Using rSCAN as implemented in GPAW 26.7.0, we computed the volume per atom, minimum direct gap and density of 7 crystals that contain barium, and the table shows them side by side.

| crystal | volume per atom (Å³) | minimum direct gap (eV) | density (g/cm³) |
|---|---|---|---|
| BaZrAl2O6 (I-42m) | 10.77 | 3.42 | 5.83 |
| Ba2MgWO6 (Fm-3m) | 13.39 | 3.38 | 7.18 |
| Ba2MgTeO6 (Fm-3m) | 13.43 | 2.98 | 6.46 |
| BaZrO3 (cubic perovskite) | 14.79 | 3.94 | 6.21 |
| BaCu2S2 (I4/mmm) | 19.24 | 0.69 | 5.67 |
| BaC2 (I4/mmm) | 23.18 | 2.58 | 3.85 |
| BaCl2 (fluorite) | 33.07 | 6.01 | 3.49 |

BaZrAl2O6 has the smallest volume per atom in the set, 10.77 Å³, while that of BaCl2 is the largest, at 33.07 Å³. Where the volume per atom is larger, the density is usually lower.

One pair that goes against it is Ba2MgTeO6 and BaZrAl2O6. Although Ba2MgTeO6 has the larger volume per atom, 13.43 Å³ compared with 10.77 Å³, its density of 6.46 g/cm³ is higher than the 5.83 g/cm³ of BaZrAl2O6. The atoms of Ba2MgTeO6 average 52.26 u, those of BaZrAl2O6 only 37.85 u. Since density equals mean atomic mass divided by volume per atom, this difference in mass is enough to make Ba2MgTeO6 the denser crystal despite its larger volume per atom.